Table of effective electron mass, minimum direct gap and effective hole mass, crystals that contain selenium

Calculation setup: r2SCAN+D3(BJ), code GPAW 26.7.0. The table gives effective electron mass, minimum direct gap and effective hole mass for 9 crystals that contain selenium. Before these calculations, all crystal structures were relaxed with PBE+D3(BJ). Mean atomic mass is fixed by composition and is listed for reference, not as a result.

| crystal | electron mass (mₑ) | minimum direct gap (eV) | hole mass (mₑ) | mean atomic mass (u) |
|---|---|---|---|---|
| BiSbTeSe2 (R3m) | 0.144 | 0.555 | 0.120 | 123.26 |
| Bi2Se3 (R-3m) | 0.130 | 0.396 | 0.143 | 130.97 |
| GaIn3Se4 (Pm) | 0.111 | 0.704 | 0.199 | 91.26 |
| GaInSe2 (Pm) | 0.125 | 0.855 | 0.222 | 85.62 |
| GaInSe2 (C2/m) | 0.208 | 1.164 | 0.295 | 85.62 |
| Ga6In2Se5S3 (P3m1) | 0.170 | 1.200 | 0.333 | 71.19 |
| Al4Te2SeS (P3m1) | 0.599 | 1.711 | 0.407 | 59.27 |
| Sn3SeS5 (P3m1) | 0.377 | 1.565 | 0.595 | 66.16 |
| Sn2Se3S (P-3m1) | 0.302 | 1.163 | 0.668 | 84.40 |

Minimum direct gap and mean atomic mass run against each other here: a larger minimum direct gap mostly comes with a lower mean atomic mass. GaInSe2 (C2/m) and Sn2Se3S do not fit the tendency. The minimum direct gap of GaInSe2 (C2/m) is larger (1.164 eV against 1.163 eV), while its mean atomic mass is higher (85.62 u against 84.40 u). Of all entries, Al4Te2SeS has the largest minimum direct gap, at 1.711 eV. Bi2Se3 has the smallest, at 0.396 eV. The 4 crystals that contain sulfur have a mean minimum direct gap of 1.410 eV, the rest a mean of 0.735 eV.